### Density, longitudinal speed of sound, Young's modulus and band gap of crystals of space group C2

The table below lists the density, longitudinal speed of sound, Young's modulus and band gap of 18 crystals of space group C2. All values were calculated with PBEsol in VASP. These results do not show whether each crystal can be produced in practice, and some of the structures exist only on paper.

```
crystal       density (g/cm³)  longitudinal speed of sound (km/s)  Young's modulus (GPa)  band gap (eV)
B3AsO6                  3.088                                5.72                   86.9           4.61
Mg3ZnSi4O12             3.359                                7.25                  141.7           4.09
Li2Ga2TeS3              3.597                                4.29                   49.6           2.49
GeC3O8                  3.688                                7.26                  180.6           4.20
Zn2Si2AsP3              3.806                                6.44                  131.1           1.10
Li2Ga2TeO3              3.987                                4.24                   37.3           1.88
ZrSnSe2S2               4.088                                2.19                   15.1           0.93
Li2Ga2TeSe3             4.390                                3.61                   41.5           1.95
Zn2Si2As3P              4.444                                5.65                  117.4           1.03
YInSi2O7                4.503                                7.07                  155.7           3.62
ZnBeGe2As2P2            4.550                                5.69                  126.7           0.71
ZrSi3Ge2N8              4.683                                8.07                  229.0           1.84
HfSnSe2S2               4.938                                2.09                   17.6           0.98
Ga2Cu2TeS3              5.041                                4.91                   87.9           0.58
Al2Ag2SO3               5.084                                4.97                   68.4           0.72
Al2BBiO6                5.127                                5.42                  113.9           3.52
YAl2Ga2InN6             5.277                                6.88                  168.2           1.44
Ta4As3P                12.197                                5.32                  280.0           0.00
```

- Among these crystals, the Young's modulus is highest for Ta4As3P (280.0 GPa) and lowest for ZrSnSe2S2 (15.1 GPa).
- As a rough trend, the longitudinal speed of sound is higher for crystals whose Young's modulus is higher.
- Ta4As3P and Mg3ZnSi4O12 go against this tendency. Ta4As3P has the higher Young's modulus of the two (280.0 GPa against 141.7 GPa), but its longitudinal speed of sound (5.32 km/s) is lower than that of Mg3ZnSi4O12 (7.25 km/s).
- If the table is split, the 3 crystals that contain selenium give a mean Young's modulus of 24.7 GPa, and the remaining crystals give 131.6 GPa.